Calculations with r2SCAN in Quantum ESPRESSO 7.5 supplied the band gap and effective hole mass for the 8 crystals that contain hydrogen listed here. The crystal structures used here had previously been relaxed with PBE. The column for mean atomic mass stands apart from the others, since it is obtained from the formula alone.

| crystal | band gap (eV) | hole mass (mₑ) | mean atomic mass (u) |
|---|---|---|---|
| MgH2 (rutile) | 4.4 | 1.06 | 8.77 |
| CaReH9 (P6_3/mmc) | 3.7 | 0.59 | 21.40 |
| SrReH9 (P6_3/mmc) | 4.1 | 0.66 | 25.72 |
| LiAgH2 (Pmn2_1) | 2.0 | 0.41 | 29.21 |
| Ba2NaLiPd2H6 (P-3m1) | 1.6 | 0.63 | 43.62 |
| Sr2H3I (P-3m1) | 2.6 | 0.37 | 50.86 |
| SrHBr (P4/nmm) | 4.4 | 0.78 | 56.18 |
| CsH (CsCl type) | 3.1 | 0.53 | 66.96 |

There is a general tendency for the effective hole mass to be larger where the band gap is larger. The tendency does not hold everywhere. For Sr2H3I, the band gap is 2.6 eV, above the 1.6 eV of Ba2NaLiPd2H6, but the effective hole mass of Sr2H3I, 0.37 mₑ, is smaller than that of Ba2NaLiPd2H6, 0.63 mₑ.